### Results for films that contain carbon: work function and density of states near the Fermi level

The table gives work function and density of states near the Fermi level for 10 films that contain carbon, calculated with WC in SIESTA 5.4.2. The structures had been relaxed beforehand with PBEsol.

| crystal | crystal structure | film | work function (eV) | DOS within 0.2 eV of the Fermi level (states/eV per atom) |
|---|---|---|---|---|
| LaNi2B2C(100) | I4/mmm | 7.5 Å | 3.65 | 0.365 |
| Zr5CN4(100) | C2/m | 18.7 Å | 3.15 | 0.312 |
| Ta2C(001) | Pbcn | 10.7 Å | 3.13 | 0.490 |
| Si3C(11-20) | R3m | 6.7 Å | 4.70 | 0.334 |
| ZrWC2(11-20) | P-6m2 | 4.6 Å | 3.23 | 0.792 |
| Hf2TiC3(010) | Immm | 6.8 Å | 3.98 | 0.168 |
| Ta3CN2(010) | Amm2 | 9.2 Å | 4.26 | 0.494 |
| Zr4CN(100) | Cmmm | 7.6 Å | 2.95 | 0.753 |
| Ti3NbCN3(010) | Cm | 7.5 Å | 3.12 | 0.460 |
| Ti3CN2(001) | Immm | 4.5 Å | 2.87 | 0.299 |

In this set, the work function does not follow the density of states near the Fermi level in any clear way. The lowest density of states near the Fermi level is that of Hf2TiC3(010), 0.168 states/eV per atom. The highest is that of ZrWC2(11-20), 0.792 states/eV per atom. Ta2C(001) and Ta3CN2(010) have nearly the same density of states near the Fermi level (0.490 states/eV per atom and 0.494 states/eV per atom) but clearly different work function: 3.13 eV against 4.26 eV. Among the crystals, the 3 that contain zirconium average 0.619 states/eV per atom in density of states near the Fermi level. The others average 0.373 states/eV per atom.